## Crystals of space group R3m that contain oxygen: density and volume per atom

We look at 8 crystals of space group R3m that contain oxygen. The table gives their density and volume per atom. The values were calculated in the unnamed code with r2SCAN+D3(BJ).

| crystal | density (g/cm³) | volume per atom (Å³) |
|---|---|---|
| WO2 | 10.495 | 11.38 |
| GaInCdO4 | 6.784 | 12.62 |
| GaInCuO4 | 6.472 | 11.44 |
| ScInCdO4 | 5.860 | 13.61 |
| Zn3AlInO6 | 5.780 | 11.33 |
| KNbO3 | 4.649 | 12.86 |
| TeCO | 3.137 | 27.46 |
| SeCO | 2.569 | 23.05 |

- As a rule, the volume per atom is smaller in the crystals whose density is higher. The rule is not strict.
- Not every pair follows the trend. Take GaInCdO4 and Zn3AlInO6, with a density of 6.784 g/cm³ and 5.780 g/cm³. The volume per atom values are 12.62 Å³ and 11.33 Å³. So the volume per atom of GaInCdO4 is larger, against the trend.
- The mean atomic mass of GaInCdO4 is 51.6 u, and that of Zn3AlInO6 is 39.4 u. Density is mean atomic mass over volume per atom. The heavier atoms more than make up for the larger volume per atom, so GaInCdO4 is the denser of the two.
- Of all the crystals, TeCO has the largest volume per atom. It is 27.46 Å³. At the other end stands Zn3AlInO6, with 11.33 Å³.
- 4 crystals in the table contain indium. Their mean volume per atom is 12.25 Å³. The other crystals have a mean volume per atom of 18.69 Å³.